**Crystals with the rock-salt structure: band gap, density and lattice parameter a**

We report the band gap, density and lattice parameter a of 12 crystals with the rock-salt structure, calculated at the r2SCAN level with VASP. Mean atomic mass is derived from composition, not from the calculations.

| crystal | band gap (eV) | density (g/cm³) | mean atomic mass (u) | a (Å) |
|---|---|---|---|---|
| LiH | 3.58 | 0.8 | 3.97 | 3.99 |
| NaF | 7.41 | 2.9 | 20.99 | 4.57 |
| KF | 6.91 | 2.6 | 29.05 | 5.32 |
| CaS | 2.80 | 2.6 | 36.07 | 5.71 |
| TiSi | 0.00 | 3.8 | 37.98 | 5.09 |
| NbC | 0.00 | 7.8 | 52.46 | 4.48 |
| CaSe | 2.52 | 3.8 | 59.52 | 5.94 |
| BaO | 2.37 | 5.9 | 76.66 | 5.58 |
| AgBr | 1.25 | 6.4 | 93.89 | 5.78 |
| HfC | 0.00 | 12.7 | 95.25 | 4.63 |
| HfN | 0.00 | 13.9 | 96.25 | 4.51 |
| CeNi | 0.00 | 7.7 | 99.41 | 5.55 |

The data show a tendency for density to be lower where band gap is larger. An exception is AgBr, whose band gap of 1.25 eV exceeds that of TiSi (0.00 eV), yet whose density (6.4 g/cm³) is higher than that of TiSi (3.8 g/cm³). NaF and LiH also deviate from this trend. Although NaF has the larger band gap (7.41 eV against 3.58 eV for LiH), its density is higher, at 2.9 g/cm³ compared with 0.8 g/cm³.